## Maximum gap near the Fermi level and maximum atomic spin moment in a set of point defects in crystals that contain aluminium

For 6 point defects in crystals that contain aluminium, the maximum gap near the Fermi level and maximum atomic spin moment were calculated with r2SCAN+D3(BJ)-ATM, using the unnamed plane-wave code, and the results are collected in the following table. Before the present calculations, all structures were relaxed with PBEsol.

```
crystal	crystal structure	defect	max. gap near the Fermi level (eV)	max. spin moment of an atom (μB)
AlAsN2O	Cc	Hg-doped, cell of 30 atoms	2.63	0.30
AlGa3SbAs2P	Cm	P interstitial, cell of 33 atoms	0.46	0.22
TaNbAl2O8	Cm	Zn-doped, cell of 36 atoms	3.61	0.30
AlGaS3	R3c	Ga vacancy, cell of 39 atoms	1.96	0.21
AlGa3O6	Cm	Ga vacancy (site 1 of 3), cell of 29 atoms	3.17	0.53
Al4GaAsP4	R3m	Ga-on-As antisite, cell of 70 atoms	0.41	0.22
```

As the maximum gap near the Fermi level increases, the maximum atomic spin moment mostly increases too. Not every pair follows this pattern. For the Ga vacancy in AlGaS3 the maximum gap near the Fermi level is 1.96 eV and for the Ga-on-As antisite in Al4GaAsP4 it is 0.41 eV, so the Ga vacancy in AlGaS3 has the larger maximum gap near the Fermi level, yet the maximum atomic spin moment of the Ga vacancy in AlGaS3, 0.21 μB, is smaller than the 0.22 μB of the Ga-on-As antisite in Al4GaAsP4. The maximum gap near the Fermi level ranges from 0.41 eV for the Ga-on-As antisite in Al4GaAsP4 to 3.61 eV for Zn-doped TaNbAl2O8. Averaged over the 3 crystals that contain oxygen, the maximum gap near the Fermi level is 3.14 eV. For the remaining crystals the mean is 0.94 eV.